**Calculated densities of states near the Fermi level for crystals of four elements**

The following table gives the densities of states near the Fermi level of 6 crystals of four elements. The values are results of LDA+U calculations carried out in GPAW 26.7.0. Structural relaxation preceded these calculations and was done with r2SCAN. The mean atomic mass is not a calculated result. It follows directly from the chemical formula.

```
crystal             mean atomic mass (u)  DOS within 0.2 eV of the Fermi level (states/eV per atom)
CeZnCuO4 (I4mm)                       48                                                       0.16
FeRuBi2O6 (R3)                        67                                                       0.67
CdCu2SnO4 (I4mm)                      53                                                       0.39
Ba2TaFeO6 (P4/mmm)                    61                                                       0.04
Sr2FeBiO6 (P4/mmm)                    54                                                       0.09
CeCdCuO4 (I4mm)                       54                                                       0.15
```

FeRuBi2O6 shows the highest density of states near the Fermi level in the table (0.67 states/eV per atom), Ba2TaFeO6 the lowest (0.04 states/eV per atom). The density of states near the Fermi level and the mean atomic mass show no evident connection here.